Calculated longitudinal speed of sound, transverse speed of sound and mean nearest-neighbour distance for crystals of two elements

Below are longitudinal speed of sound, transverse speed of sound and mean nearest-neighbour distance for 15 crystals of two elements. They come from calculations with r2SCAN, carried out in the unnamed plane-wave code.

```
crystal    structure  longitudinal speed of sound (km/s)  transverse speed of sound (km/s)  mean nearest-neighbour distance (Å)
Ni3Pt     Cu3Au type                               5.188                             2.687                               2.5623
WO3           P4/nmm                               6.536                             3.762                               1.8169
Rh3Ru     Cu3Au type                               6.569                             3.807                               2.6829
CaAg       CsCl type                               3.560                             1.845                               3.1848
NiCu          P4/mmm                               5.572                             2.725                               2.4691
PdSi            Pnma                               5.824                             3.046                               2.4347
SnAs       rock salt                               4.231                             2.320                               2.8742
Y2S3           P-3m1                               4.929                             2.074                               2.7247
MnB         I4_1/amd                               8.900                             5.537                               1.9931
WN         NiAs type                               5.822                             2.724                               2.1884
ZrAg          P4/mmm                               4.110                             1.771                               3.0052
TiN        rock salt                              10.234                             6.117                               2.1163
AlCu3     Cu3Au type                               5.441                             2.650                               2.5751
Si7C              Pm                               9.183                             5.541                               2.1368
AlN      zinc blende                              10.885                             6.366                               1.8921
```

On the whole, the longitudinal speed of sound falls as the mean nearest-neighbour distance rises: where the mean nearest-neighbour distance is larger, the longitudinal speed of sound is mostly lower. The tendency does not hold for Rh3Ru and NiCu. Although Rh3Ru has the larger mean nearest-neighbour distance, 2.6829 Å compared with 2.4691 Å, its longitudinal speed of sound of 6.569 km/s is higher than the 5.572 km/s of NiCu. CaAg has the largest mean nearest-neighbour distance here, at 3.1848 Å, and WO3 the smallest, at 1.8169 Å.